For 10 crystals of space group P-4m2, the minimum direct gaps were calculated with r2SCAN using VASP 6.6.1. The results are given below. The geometries used here had been relaxed with PBEsol. The mean atomic mass is not a calculated result but follows from the formula.

```
crystal,mean atomic mass (u),minimum direct gap (eV)
Cs2Sn2I3Cl3,99,0.43
AlB3N4,14,4.02
BeHgS2,68,1.57
Li12WMoN8,22,3.28
RbTiCuN2,45,1.43
NbGaO4,38,2.74
GaBP2,36,0.94
ZrSi3O8,25,5.28
ZrHfSe4,98,0.68
MgHgS2,72,1.56
```

Crystals with a higher mean atomic mass tend to have a smaller minimum direct gap. The tendency does not hold for BeHgS2 and GaBP2. Although BeHgS2 has the higher mean atomic mass, 68 u compared with 36 u, its minimum direct gap of 1.57 eV is larger than the 0.94 eV of GaBP2. ZrSi3O8 shows the largest minimum direct gap, 5.28 eV, while Cs2Sn2I3Cl3 shows the smallest minimum direct gap, 0.43 eV.